**Exercise: elastic constant C44 and longitudinal speed of sound for a set of crystals of three elements**

The table below lists the elastic constant C44 and longitudinal speed of sound of 13 crystals of three elements, all calculated with r2SCAN in the unnamed code.

| crystal | C44 (GPa) | longitudinal speed of sound (km/s) |
|---|---|---|
| VMoN2 (P-6m2) | 198.52 | 9.3 |
| Sc2AlN3 (I4/mmm) | 196.25 | 10.3 |
| Si4GeC5 (P3m1) | 164.65 | 11.2 |
| Si4SnC5 (P3m1) | 134.35 | 10.0 |
| WMoN2 (P-6m2) | 110.75 | 6.9 |
| Ga3AsN2 (I-4m2) | 89.94 | 6.2 |
| SrTiO3 (R3m) | 54.11 | 7.1 |
| Li2NbF6 (P-31m) | 46.45 | 5.4 |
| CdBiO3 (R3) | 33.79 | 4.4 |
| BaTiSe3 (cubic perovskite) | 32.07 | 4.4 |
| GaIn6As7 (R3) | 27.14 | 4.3 |
| Ga2In5Sb7 (R3m) | 21.23 | 3.7 |
| KLuTe2 (R-3m) | 21.17 | 3.2 |

At one end of the range of elastic constants C44 stands VMoN2, with 198.52 GPa. At the other end is KLuTe2, with 21.17 GPa. The elastic constant C44 and the longitudinal speed of sound broadly rise together: the crystals with a higher elastic constant C44 are, for the most part, those with a higher longitudinal speed of sound. Compare VMoN2 with Si4GeC5: VMoN2 has the higher elastic constant C44, 198.52 GPa as against 164.65 GPa, and yet its longitudinal speed of sound (9.3 km/s) is lower than that of Si4GeC5 (11.2 km/s). Taking the 4 crystals that contain nitrogen on their own, we find a mean elastic constant C44 of 148.87 GPa. For the remainder the mean is 59.44 GPa.